I used GPAW with PBE0@PBE to calculate the minimum direct gap and ionisation energy of 20 films with (110) faces, and the table lists the results. I took the structures from an earlier relaxation with r2SCAN.

| crystal | crystal structure | film | minimum direct gap (eV) | ionisation energy (eV) |
|---|---|---|---|---|
| MgTe(110) | rock salt | 12.5 Å | 1.96 | 5.6 |
| SrSe(110) | rock salt | 6.6 Å | 2.68 | 4.8 |
| Al3As2P(110) | – | 12 Å, P at the surface | 2.89 | 6.2 |
| CdSe(110) | zinc blende | 6.5 Å | 2.98 | 6.6 |
| HfSnS4(110) | Imma | 5.2 Å | 3.03 | 7.0 |
| Rb2Se(110) | antifluorite | 23.0 Å | 3.16 | 4.4 |
| AgGaS2(110) | I-42d | 8.0 Å | 3.69 | 7.2 |
| LaSO(110) | Cmce | 8.1 Å | 3.88 | 4.8 |
| ZnS(110) | zinc blende | 5.7 Å | 4.35 | 7.2 |
| MgO(110) | rock salt | 10.4 Å | 4.45 | 6.4 |
| Ge2N2O(110) | Cmc2_1 | 19.7 Å | 4.50 | 7.9 |
| SiO2(110) | C222_1 | 13.0 Å | 4.53 | 8.1 |
| HfSnO4(110) | I4_1md | 4.8 Å | 4.84 | 9.4 |
| BN(110) | zinc blende | 5.1 Å | 5.60 | 7.8 |
| RbBr(110) | rock salt | 14.9 Å | 5.62 | 6.7 |
| LiSi2N3(110) | Cmc2_1 | 9.2 Å | 5.94 | 6.7 |
| KCl(110) | CsCl type | 10.6 Å | 6.25 | 7.0 |
| Li2SiO3(110) | Cmc2_1 | 14.0 Å | 6.66 | 7.4 |
| ZrSiO4(110) | I4_1/amd | 4.7 Å | 6.67 | 9.4 |
| HfSiO4(110) | I4_1/amd | 7.0 Å | 6.86 | 9.5 |

The minimum direct gap is largest for HfSiO4(110) and smallest for MgTe(110), with values of 6.86 eV and 1.96 eV. The table shows a general trend of higher ionisation energies in crystals with larger minimum direct gaps.

Compared with Ge2N2O(110), KCl(110) has a larger minimum direct gap, 6.25 eV against 4.50 eV. Its ionisation energy, however, is lower: 7.0 eV for KCl(110) and 7.9 eV for Ge2N2O(110). Taking the 5 crystals that contain silicon as a group, I obtain a mean minimum direct gap of 6.13 eV, against 3.99 eV for all other entries.